Values of elastic constant C13, Young's modulus, maximum zone-centre phonon frequency without LO shift and volume per atom for crystals of space group I-4m2

The following 8 crystals of space group I-4m2 are shown with elastic constant C13, Young's modulus, maximum zone-centre phonon frequency without LO shift and volume per atom. The calculations used SevenNet-l3i5 and were run in SevenNet.

| crystal | C13 (GPa) | Young's modulus (GPa) | max. phonon at Γ, no LO shift (cm⁻¹) | volume per atom (Å³) |
|---|---|---|---|---|
| YSc2InN4 | 113.5 | 254.4 | 502.7 | 12.8 |
| FeCoB2 | 171.4 | 241.9 | 638.9 | 8.0 |
| NbAlO4 | 124.9 | 155.6 | 646.2 | 11.9 |
| AlCuRu2 | 186.3 | 95.4 | 289.6 | 13.6 |
| Zn5TeS4 | 54.5 | 63.6 | 295.2 | 22.0 |
| BaCoNiAs2 | 49.4 | 53.6 | 220.8 | 20.3 |
| LaSiGe | 57.0 | 45.8 | 334.4 | 23.1 |
| BeHg2Te2Se | 38.0 | 41.3 | 415.3 | 29.6 |

The volume per atom is largest for BeHg2Te2Se (29.6 Å³) and smallest for FeCoB2 (8.0 Å³). Most pairs of crystals follow one pattern. The one with the larger volume per atom has the lower Young's modulus. One exception is YSc2InN4 against FeCoB2. YSc2InN4 has the larger volume per atom (12.8 Å³ against 8.0 Å³), but its Young's modulus is higher: 254.4 GPa against 241.9 GPa.